Below are 6 point defects in crystals that contain oxygen with their maximum atomic spin moment and maximum gap near the Fermi level, all computed at the PBE+D3(BJ) level using GPAW. Prior to these calculations, each structure was relaxed using r2SCAN.

| crystal | crystal structure | defect | max. spin moment of an atom (μB) | max. gap near the Fermi level (eV) |
|---|---|---|---|---|
| AlGa3O6 | R3 | Ga vacancy (site 3 of 3), cell of 39 atoms | 0.35 | 3.21 |
| InGaZnO4 | Imma | Zn-on-In antisite, cell of 28 atoms | 0.11 | 1.47 |
| MgCO3 | R-3c | Mg vacancy, cell of 39 atoms | 0.10 | 5.08 |
| PbO | – | 25% Al, sheet | 0.15 | 2.13 |
| SrCaO2 | R-3m | As-doped, cell of 28 atoms | 0.27 | 1.83 |
| BAsO4 | I-4 | B-on-As antisite, cell of 30 atoms | 0.28 | 3.76 |

For these crystals, knowing the maximum gap near the Fermi level says little about the maximum atomic spin moment. The largest maximum atomic spin moment in the table belongs to the Ga vacancy in AlGa3O6 (0.35 μB), the smallest to the Mg vacancy in MgCO3 (0.10 μB).